Calculated density, volume per atom and formation energy for crystals of space group Pmm2

The table lists 8 crystals of space group Pmm2 with their density, volume per atom and formation energy. We calculated these values with PET-MAD-S 1.6, using UPET.

```
crystal       density (g/cm³)  volume per atom (Å³)  formation energy (eV/atom)
Mg2Hg2Te3S               5.65                  31.8                      −0.699
KYPt2Sb2                 8.74                  24.1                      −0.789
AlGaIn2N4                6.32                  12.5                      −0.424
InAlSb2                  6.30                  25.4                       0.063
CuAg2Sn                  9.56                  17.3                       0.092
AlGaIn2As2P2             4.62                  24.2                      −0.454
KYPt2Bi2                 9.67                  26.8                      −0.540
KYPt2As2                 8.42                  21.9                      −0.873
```

The density reaches its maximum of 9.67 g/cm³ for KYPt2Bi2. Its minimum, 4.62 g/cm³, belongs to AlGaIn2As2P2. The table gives no clear link between the density and the volume per atom. We obtain density as mean atomic mass over volume per atom. A factor of 1.6605 converts u/Å³ to g/cm³. Consider AlGaIn2N4 and InAlSb2. Their densities are close (6.32 g/cm³ and 6.30 g/cm³). Their volumes per atom are clearly different (12.5 Å³ and 25.4 Å³). Along the series KYPt2As2 8.42 g/cm³, KYPt2Sb2 8.74 g/cm³, KYPt2Bi2 9.67 g/cm³, one element moves down its group. The density rises at each step. The mean density is 5.75 g/cm³ over the 3 crystals that contain indium. It is 8.41 g/cm³ over the remaining crystals.